The mean nearest-neighbour distance and density listed here for 10 crystals of space group Amm2 that contain carbon are calculated values. We obtained them with PBEsol in SIESTA. No calculation went into the mean atomic mass. It is derived from the formula of each crystal.

<table>
<tr><th>crystal</th><th>mean nearest-neighbour distance (Å)</th><th>density (g/cm³)</th><th>mean atomic mass (u)</th></tr>
<tr><td>V3B2C</td><td>1.8829</td><td>5.373</td><td>31.08</td></tr>
<tr><td>Ni2BC</td><td>1.8125</td><td>7.353</td><td>35.05</td></tr>
<tr><td>SnH5CI3N2</td><td>1.7023</td><td>3.656</td><td>45.37</td></tr>
<tr><td>Nb3B2C</td><td>1.9635</td><td>7.246</td><td>52.06</td></tr>
<tr><td>Nb3CN2</td><td>2.0889</td><td>7.628</td><td>53.12</td></tr>
<tr><td>NbW2CN2</td><td>2.1879</td><td>13.351</td><td>83.44</td></tr>
<tr><td>Ta3B2C</td><td>1.9677</td><td>13.497</td><td>96.08</td></tr>
<tr><td>Ta3CN2</td><td>2.0823</td><td>14.059</td><td>97.15</td></tr>
<tr><td>Ta3P2C</td><td>2.2458</td><td>11.031</td><td>102.80</td></tr>
<tr><td>Ta3CS2</td><td>2.2223</td><td>11.266</td><td>103.16</td></tr>
</table>

Ta3CN2 has the highest density in the table, at 14.059 g/cm³. The lowest density belongs to SnH5CI3N2, at 3.656 g/cm³. Across the table, a higher mean atomic mass tends to go with a higher density. Ta3P2C and NbW2CN2 are an example where the tendency fails: the mean atomic mass of Ta3P2C is higher (102.80 u against 83.44 u), and still its density, 11.031 g/cm³, is lower than the 13.351 g/cm³ found for NbW2CN2. The atoms of Ta3P2C are heavier than those of NbW2CN2, but each takes up 15.48 Å³, against 10.38 Å³ in NbW2CN2. That is why Ta3P2C has the lower density. If you separate the 4 crystals that contain tantalum from the others, their mean density is 12.463 g/cm³, against 7.434 g/cm³ for the remainder.